PBEsol calculations in Quantum ESPRESSO 7.5 give the distance to the site's neighbours, maximum atomic spin moment, gap between filled and empty levels and change in volume per atom of the 6 point defects in crystals that contain oxygen listed here.

| crystal | crystal structure | defect | mean distance to neighbours (Å) | max. spin moment of an atom (μB) | gap between filled and empty levels (eV) | change in volume (%) |
|---|---|---|---|---|---|---|
| Sc2Si2O7 | C2/m | 16.7% Mg | 2.1238 | 0.199 | 0.04 | 0.0 |
| ZrHfO4 | P-4m2 | 6.25% N, −1% biaxial strain in the (001) plane | 2.0943 | 0.484 | 0.10 | 0.7 |
| BaSnO3 | cubic perovskite | 25% V | 1.9708 | 0.794 | 0.00 | -3.4 |
| MgO | rock salt | V-doped, cell of 54 atoms | 2.1348 | 2.125 | 0.86 | 0.2 |
| Zn3CdO4 | Amm2 | 8.33% Cu | 2.0003 | 0.564 | 0.00 | 0.0 |
| AlGaO3 | P2_1 | 16.7% N | 1.8908 | 0.575 | 0.69 | 3.6 |

As a rule, where the gap between filled and empty levels is larger, the change in volume per atom is larger too. One exception is V-doped MgO. Its gap between filled and empty levels is larger than that of ZrHfO4 with 6.25% N, 0.86 eV against 0.10 eV, but its change in volume per atom is smaller, 0.2 % against 0.7 %.